The band gap and effective electron mass shown here for 8 crystals of space group Amm2 that contain oxygen are calculated values. VASP 6.6.1 was used, with r2SCAN+rVV10 as the method. All structures had been relaxed beforehand, with r2SCAN. Unlike the other columns, the mean atomic mass follows directly from the formula.

| crystal | mean atomic mass (u) | band gap (eV) | electron mass (mₑ) |
|---|---|---|---|
| K2NbSbO6 | 38.89 | 1.2 | 0.268 |
| ZrSiPb2O6 | 62.97 | 2.7 | 0.315 |
| ZrSiSn2O6 | 45.27 | 2.3 | 0.338 |
| ZrSiGe2O6 | 36.06 | 2.9 | 0.476 |
| KHf2AlO6 | 51.91 | 3.2 | 0.502 |
| Zr2HfGeO8 | 46.80 | 3.2 | 0.627 |
| KLaHf2O6 | 63.10 | 4.1 | 0.649 |
| Zr2HfSiO8 | 43.08 | 4.1 | 0.842 |

When one element is replaced by the next one down its group, the band gap does not change in one direction throughout: ZrSiGe2O6 2.9 eV, ZrSiSn2O6 2.3 eV, ZrSiPb2O6 2.7 eV. In general, the band gap is larger where the effective electron mass is larger. This does not hold for every pair. ZrSiSn2O6 has a larger effective electron mass than ZrSiPb2O6 (0.338 mₑ against 0.315 mₑ), but a smaller band gap (2.3 eV against 2.7 eV). The 4 crystals that contain hafnium have a mean band gap of 3.6 eV, the others one of 2.3 eV.